**Computed mean nearest-neighbour distance and density for crystals of space group P-42_1m that contain oxygen**

Listed below are the mean nearest-neighbour distance and density of 12 crystals of space group P-42_1m that contain oxygen, as calculated with MACE-MPA-0 in MACE 0.3.16. The column for mean atomic mass comes straight from the formula of each crystal, not from the calculations.

| crystal | mean nearest-neighbour distance (Å) | density (g/cm³) | mean atomic mass (u) |
|---|---|---|---|
| MgTaNbO6 | 2.008 | 6.1 | 43.79 |
| MgAs2O6 | 1.813 | 4.8 | 30.02 |
| HfSiO4 | 1.843 | 7.4 | 45.10 |
| HfNbO4 | 2.055 | 7.4 | 55.90 |
| HfSnO4 | 2.087 | 7.9 | 60.20 |
| HfTiO4 | 1.988 | 6.9 | 48.39 |
| VAlO4 | 1.819 | 4.0 | 23.65 |
| GeSnO4 | 1.944 | 6.4 | 42.56 |
| WO3 | 1.871 | 6.7 | 57.96 |
| SnSiO4 | 1.841 | 5.7 | 35.13 |
| TaNbO4 | 2.008 | 7.7 | 56.31 |
| YNbO4 | 2.032 | 5.0 | 40.97 |

A higher density usually goes with a higher mean atomic mass in this table, with some exceptions. For HfSiO4 and WO3 the tendency is reversed: density 7.4 g/cm³ against 6.7 g/cm³, mean atomic mass 45.10 u against 57.96 u, so HfSiO4 has the higher density but the lower mean atomic mass. Although the atoms of WO3 are heavier than those of HfSiO4, WO3 has the lower density. Its volume per atom of 14.5 Å³, compared with 10.1 Å³, explains this fully. Of all entries, HfSnO4 has the highest density (7.9 g/cm³) and VAlO4 the lowest (4.0 g/cm³).